## Computed band gaps for crystals with the wurtzite structure

Below are 6 crystals with the wurtzite structure with their band gaps. The values come from calculations with DD-r2SCANH, run in VASP 6.6.1. The structures were relaxed with HSE06 before these calculations. The mean atomic mass comes from the chemical formula, not from the calculations.

| crystal | band gap (eV) | mean atomic mass (u) |
|---|---|---|
| CdSe | 1.92 | 95.7 |
| ZnTe | 2.39 | 96.5 |
| CdS | 2.54 | 72.2 |
| ZnO | 3.28 | 40.7 |
| ZnS | 3.80 | 48.7 |
| BN | 7.42 | 12.4 |

The band gap ranges from 1.92 eV for CdSe to 7.42 eV for BN. Crystals with a higher mean atomic mass mostly have a smaller band gap. This does not hold for ZnTe and CdSe. ZnTe has the higher mean atomic mass of the two, 96.5 u against 95.7 u. Its band gap of 2.39 eV is larger than the 1.92 eV of CdSe.